### Computed mean nearest-neighbour distance and ionisation energy in a set of films that contain sodium

This table holds calculated mean nearest-neighbour distance and ionisation energy for 10 films that contain sodium. The method was r2SCAN, and the program GPAW 26.7.0.

```
crystal,crystal structure,film,mean nearest-neighbour distance (Å),ionisation energy (eV)
NaBF4(001),Cmcm,10.3 Å,1.548,9.72
NaBiF6(001),Fm-3m,4.3 Å,2.030,10.27
NaBiF4(11-20),R-3m,4.0 Å,2.191,6.95
NaBeAs(11-20),P6_3/mmc,5.7 Å,2.356,4.67
NaAlSi(100),P4/nmm,8.2 Å,2.695,3.40
NaCl(001),rock salt,11.2 Å,2.779,7.04
Na2S(111),antifluorite,7.5 Å,2.803,4.17
Na4SeS(101),P4/mmm,7.7 Å,2.828,4.16
NaBr(110),rock salt,6.3 Å,2.924,6.05
CsNa2Bi(110),Heusler,11.5 Å,3.344,2.37
```

Among these crystals the mean nearest-neighbour distance is largest for CsNa2Bi(110) (3.344 Å) and smallest for NaBF4(001) (1.548 Å). As a tendency, the crystals whose mean nearest-neighbour distance is larger show a lower ionisation energy. NaBr(110) and NaAlSi(100) do not follow the tendency. The mean nearest-neighbour distance is 2.924 Å for NaBr(110) and 2.695 Å for NaAlSi(100), so larger for NaBr(110), while the ionisation energy of NaBr(110) (6.05 eV) is higher than that of NaAlSi(100) (3.40 eV).